### Maximum atomic spin moment and maximum gap near the Fermi level of point defects in crystals that contain rubidium

The table below lists maximum atomic spin moment and maximum gap near the Fermi level for 12 point defects in crystals that contain rubidium, calculated with PBEsol in Quantum ESPRESSO.

| crystal | crystal structure | defect | max. spin moment of an atom (μB) | max. gap near the Fermi level (eV) |
|---|---|---|---|---|
| RbH | rock salt | H vacancy, cell of 31 atoms | 0.014 | 2.016 |
| Rb2Zr3OF12 | R-3m | Rb interstitial, cell of 37 atoms | 0.086 | 5.615 |
| Rb2S | Pnma | Rb vacancy (3-fold site), cell of 23 atoms | 0.117 | 2.161 |
| RbC2N3 | Pbcm | N interstitial, cell of 25 atoms | 0.143 | 2.975 |
| RbSO2F | P2_1/m | 12.5% H | 0.189 | 1.707 |
| RbMgF3 | P6_3/mmc | Rb vacancy (site 1 of 2), cell of 29 atoms | 0.190 | 6.953 |
| CsRbAg4I6 | Amm2 | 8.33% Te | 0.292 | 1.361 |
| RbCuO | I4/mmm | 25% N | 0.326 | 0.466 |
| RbPb2I5 | I4/mcm | 10% Se | 0.557 | 1.706 |
| CsRbSn2Pb2O7 | P3 | Sn vacancy (site 1 of 2), cell of 25 atoms | 0.951 | 1.468 |
| RbNiCl3 | P6_3/mmc | Li-doped, cell of 30 atoms | 1.288 | 0.624 |
| Rb2AgMoCl6 | Fm-3m | Rb vacancy, cell of 29 atoms | 1.750 | 0.969 |

As maximum gap near the Fermi level goes up, maximum atomic spin moment mostly goes down: entries with a larger maximum gap near the Fermi level usually show a smaller maximum atomic spin moment. Compare the Rb vacancy in RbMgF3 with the H vacancy in RbH: maximum gap near the Fermi level 6.953 eV against 2.016 eV, so the Rb vacancy in RbMgF3 has the larger maximum gap near the Fermi level. Its maximum atomic spin moment, 0.190 μB, is still larger than the 0.014 μB of the H vacancy in RbH.